**Degree of spin polarisation near the Fermi level, maximum atomic spin moment, mean nearest-neighbour distance and density, crystals that contain ruthenium**

The table below holds degree of spin polarisation near the Fermi level, maximum atomic spin moment, mean nearest-neighbour distance and density for 10 crystals that contain ruthenium. All values were calculated with LDA using the unnamed code.

| crystal | degree of spin polarisation (%) | max. spin moment of an atom (μB) | mean nearest-neighbour distance (Å) | density (g/cm³) |
|---|---|---|---|---|
| BaSrRu2O6 (Imm2) | 3.1 | 0.6 | 2.076 | 7.3 |
| Sr2RuPbO6 (P4/mmm) | 31.7 | 1.1 | 2.142 | 7.3 |
| La2MnRuO6 (Fm-3m) | 17.8 | 2.2 | 2.043 | 7.8 |
| La2CoRuO6 (Fm-3m) | 51.9 | 1.5 | 2.057 | 7.9 |
| Sr2CaRuO6 (I4/m) | 51.6 | 0.9 | 2.049 | 5.3 |
| Mn2CoRu (Pmmm) | 4.9 | 1.7 | 2.430 | 10.0 |
| BaRu2PbO6 (Imm2) | 0.8 | 0.6 | 2.083 | 8.9 |
| MnRuGe (P6_3/mmc) | 2.4 | 2.4 | 2.454 | 9.9 |
| BaCaRu2O6 (Imm2) | 10.0 | 0.3 | 2.049 | 6.8 |
| Y2MnRuO6 (Fm-3m) | 35.4 | 2.1 | 2.008 | 6.7 |

The highest density belongs to Mn2CoRu (10.0 g/cm³) and the lowest to Sr2CaRuO6 (5.3 g/cm³). Crystals with a larger mean nearest-neighbour distance mostly have a higher density as well. Sr2RuPbO6 and La2CoRuO6 go against the trend. Mean nearest-neighbour distance: 2.142 Å and 2.057 Å. Density: 7.3 g/cm³ and 7.9 g/cm³, so the density of Sr2RuPbO6 is lower. 3 crystals contain strontium. Their mean density is 6.6 g/cm³, against 8.3 g/cm³ for the rest.